Films that contain cobalt: density of states near the Fermi level, mean nearest-neighbour distance and surface energy

For 11 films that contain cobalt, the density of states near the Fermi level, mean nearest-neighbour distance and surface energy were calculated with PBEsol, using VASP 6.6.1, and are given in the following table.

| crystal | crystal structure | film | DOS within 0.2 eV of the Fermi level (states/eV per atom) | mean nearest-neighbour distance (Å) | surface energy (J/m²) |
|---|---|---|---|---|---|
| FeCoB2(010) | Pmc2_1 | 7.8 Å | 0.776 | 1.9112 | 3.5 |
| CoCuSi2(100) | Pmn2_1 | 5.1 Å | 0.482 | 2.2371 | 2.0 |
| CoReP(010) | Pnma | 5.6 Å | 1.091 | 2.2483 | 2.7 |
| Co2NiSi6(11-20) | P-3m1 | 5.7 Å | 0.529 | 2.2819 | 1.9 |
| CoNiSi4(100) | Pmmn | 5.6 Å | 0.492 | 2.2932 | 1.9 |
| MnFe2Co(110) | P4mm | 5.9 Å | 1.349 | 2.3657 | 2.9 |
| FeCoNi(110) | I4mm | 8.7 Å | 1.143 | 2.4078 | 2.7 |
| Al3CoNi2(010) | P2_1/m | 6.0 Å | 0.577 | 2.4193 | 1.9 |
| SrCo2As2(101) | I4/mmm | 7.4 Å | 0.562 | 2.4227 | 1.0 |
| Al3CoNiCu(010) | Amm2 | 6.1 Å | 0.484 | 2.4474 | 1.7 |
| CoPd(11-20) | R-3m | 9.2 Å | 1.275 | 2.4804 | 2.1 |

The density of states near the Fermi level ranges from 0.482 states/eV per atom for CoCuSi2(100) to 1.349 states/eV per atom for MnFe2Co(110). Crystals with a higher surface energy tend to have a higher density of states near the Fermi level as well. Of CoCuSi2(100) and SrCo2As2(101), it is CoCuSi2(100) that has the higher surface energy (2.0 J/m², against 1.0 J/m² for SrCo2As2(101)). Its density of states near the Fermi level, however, is lower: 0.482 states/eV per atom against 0.562 states/eV per atom. Likewise, FeCoB2(010) has a higher surface energy than CoPd(11-20), at 3.5 J/m² compared with 2.1 J/m², but the density of states near the Fermi level of FeCoB2(010) (0.776 states/eV per atom) is lower than that of CoPd(11-20) (1.275 states/eV per atom). The mean density of states near the Fermi level is 0.501 states/eV per atom over the 3 crystals that contain silicon and 0.907 states/eV per atom over the remaining ones.